**A table of densities for crystals of two elements**

Listed in the table are the densities of 11 crystals of two elements, computed with PBE using the VASP code. The mean atomic mass was not obtained from the calculations but simply worked out from each formula.

| crystal | structure | mean atomic mass (u) | density (g/cm³) |
|---|---|---|---|
| BeS | P4_2/mbc | 21 | 1.3 |
| SrO | Imm2 | 52 | 3.9 |
| Y2S | P6/mmm | 70 | 4.8 |
| VS | NiAs type | 42 | 5.2 |
| Be2Cd | Immm | 43 | 5.5 |
| Sn2C | P-3m1 | 83 | 6.6 |
| Co2S | antifluorite | 50 | 7.3 |
| Bi3Te2 | P-3m1 | 176 | 8.0 |
| Sr3W4 | Pm-3m | 143 | 8.1 |
| PbO | wurtzite | 112 | 8.3 |
| Ru3Mo2 | P-6m2 | 99 | 11.3 |

At one end of the range is Ru3Mo2, whose density is highest in the table at 11.3 g/cm³, and at the other end is BeS, whose density is lowest, at 1.3 g/cm³. If you sort the table by mean atomic mass, you will find that a higher mean atomic mass generally means a higher density. Not every pair follows this pattern. Compare Bi3Te2 and Ru3Mo2: Bi3Te2 has the higher mean atomic mass, 176 u to 99 u, and still its density, 8.0 g/cm³, is lower than the 11.3 g/cm³ of Ru3Mo2. Bi3Te2 has the heavier atoms, yet it is less dense than Ru3Mo2. The reason lies in the volume: an atom in Bi3Te2 takes up 36.63 Å³, one in Ru3Mo2 only 14.58 Å³. Since density is mean atomic mass over volume per atom, this difference in volume decides the comparison.